**Calculated minimum direct gaps of crystals that contain tin**

The table lists the minimum direct gaps of 8 crystals that contain tin, calculated with HSEsol in VASP. The crystal structures used here had been relaxed beforehand with r2SCAN+rVV10. The mean atomic mass listed in the table follows from the formula of each crystal rather than from the computed results.

```
crystal           mean atomic mass (u)  minimum direct gap (eV)
SnSb2Te4 (R-3m)                 124.66                     0.46
SnC (P6_3/mmc)                   65.36                     0.69
SnS (Cmcm)                       75.38                     1.03
Sn2TeSe (Pmn2_1)                111.00                     1.09
SnSeS (Pm)                       76.58                     1.44
CdSnO2 (P4/nmm)                  65.78                     1.72
SnPS3 (R-3)                      49.17                     2.32
ZnSnO2 (P4mm)                    54.02                     2.65
```

Crystals with a larger minimum direct gap tend to have a lower mean atomic mass. One deviation is found for SnSeS and SnC. The minimum direct gap is 1.44 eV for SnSeS and 0.69 eV for SnC, while the mean atomic mass is 76.58 u and 65.36 u, so the mean atomic mass of SnSeS is higher despite its larger minimum direct gap. The largest minimum direct gap in the table is found for ZnSnO2 (2.65 eV), the smallest for SnSb2Te4 (0.46 eV).